Each row is one of 9 crystals that contain aluminium. The columns hold band gap and effective hole mass. The values come from PBE calculations run in FLEUR. Geometries were taken from a PBEsol relaxation done beforehand.

| crystal | band gap (eV) | hole mass (mₑ) |
|---|---|---|
| ScAlO3 (R3c) | 4.793 | 1.090 |
| ScAl2GaN4 (P-42m) | 3.012 | 2.626 |
| CsKNaAlH6 (F-43m) | 2.343 | 0.962 |
| Cs2LiAlH6 (Fm-3m) | 2.285 | 0.784 |
| ScAlN2 (P-4m2) | 2.171 | 1.886 |
| AlGaS3 (R3c) | 1.669 | 0.617 |
| YAl2InN4 (P2/m) | 1.468 | 0.586 |
| Y2Al5InN8 (R-3m) | 0.848 | 0.679 |
| Sc2AlN3 (P2_1/m) | 0.422 | 0.445 |

The effective hole mass ranges from 0.445 mₑ for Sc2AlN3 to 2.626 mₑ for ScAl2GaN4. Crystals with a larger effective hole mass mostly have a larger band gap as well. Compare ScAlN2 with CsKNaAlH6. The effective hole mass of ScAlN2, 1.886 mₑ, is larger than the 0.962 mₑ of CsKNaAlH6. The band gap of ScAlN2, 2.171 eV, is smaller than the 2.343 eV of CsKNaAlH6. This goes against the tendency. Band gaps calculated with PBE are usually smaller than measured ones.